Fermi velocity, density and formation energy across crystals that contain platinum

The table below covers 8 crystals that contain platinum. The Fermi velocity, density and formation energy in it were calculated with PBEsol, using GPAW 26.7.0.

```
crystal      structure  mean Fermi velocity (×10⁵ m/s)  density (g/cm³)  formation energy (eV/atom)
TiNiPtRu          P4mm                             2.1             12.3                       -0.30
ScVPt2            Amm2                             2.5             12.8                       -0.72
NiPtRu2         P4/mmm                             3.0             14.4                        0.13
PtRu            P4/mmm                             4.8             17.4                        0.07
MnAgPtGe         F-43m                             5.7             11.7                       -0.03
LuPtSn2         P4/mmm                             7.0             12.3                       -0.61
PtGe             I-4m2                             7.4             13.3                       -0.09
Al2Pt     antifluorite                            10.0              8.0                       -0.85
```

For density, the two ends are PtRu at 17.4 g/cm³ and Al2Pt at 8.0 g/cm³. Now compare density with formation energy: crystals with a higher density mostly have a higher formation energy too.

If you compare ScVPt2 with MnAgPtGe, it goes against the trend. ScVPt2 has the higher density (12.8 g/cm³ against 11.7 g/cm³), and still its formation energy (-0.72 eV/atom) is lower than that of MnAgPtGe (-0.03 eV/atom). Averaged over the 3 crystals that contain ruthenium, the density is 14.7 g/cm³, while the others come to 11.6 g/cm³.